## A survey of crystals that contain silicon by calculated density of states near the Fermi level and mean nearest-neighbour distance

The table below collects the calculated density of states near the Fermi level and mean nearest-neighbour distance of 14 crystals that contain silicon, obtained with PBE in VASP.

| crystal | structure | DOS within 0.2 eV of the Fermi level (states/eV per atom) | mean nearest-neighbour distance (Å) |
|---|---|---|---|
| Si5Ge2C3 | P3m1 | 0.2 | 2.1027 |
| SiGe2C | R3m | 0.1 | 2.1260 |
| Si2Ge3C | P3m1 | 0.1 | 2.2108 |
| HfNb2SiC2 | P3m1 | 0.4 | 2.3009 |
| ZrCo2Si2 | I4/mmm | 0.5 | 2.3743 |
| NiIr2Si6 | P-3m1 | 0.2 | 2.4166 |
| PtIrSi2 | Pmn2_1 | 0.1 | 2.4168 |
| CrSi2 | fluorite | 0.7 | 2.4564 |
| VSi2 | Cmcm | 0.6 | 2.4627 |
| Pd4Pt2SiGe2 | Pm | 0.2 | 2.5044 |
| Pt4SiGe3 | I4mm | 0.2 | 2.5121 |
| SiGe4Sn3 | P-43m | 0.0 | 2.5538 |
| Ta2NbVSi4 | Pmmm | 0.5 | 2.5543 |
| Ta2SiGe3 | Amm2 | 0.3 | 2.7515 |

Here the mean nearest-neighbour distance and the density of states near the Fermi level appear to vary independently of each other. The mean nearest-neighbour distance ranges from 2.1027 Å for Si5Ge2C3 to 2.7515 Å for Ta2SiGe3. Despite almost equal mean nearest-neighbour distances, 2.5538 Å for SiGe4Sn3 and 2.5543 Å for Ta2NbVSi4, the two differ clearly in density of states near the Fermi level: 0.0 states/eV per atom against 0.5 states/eV per atom.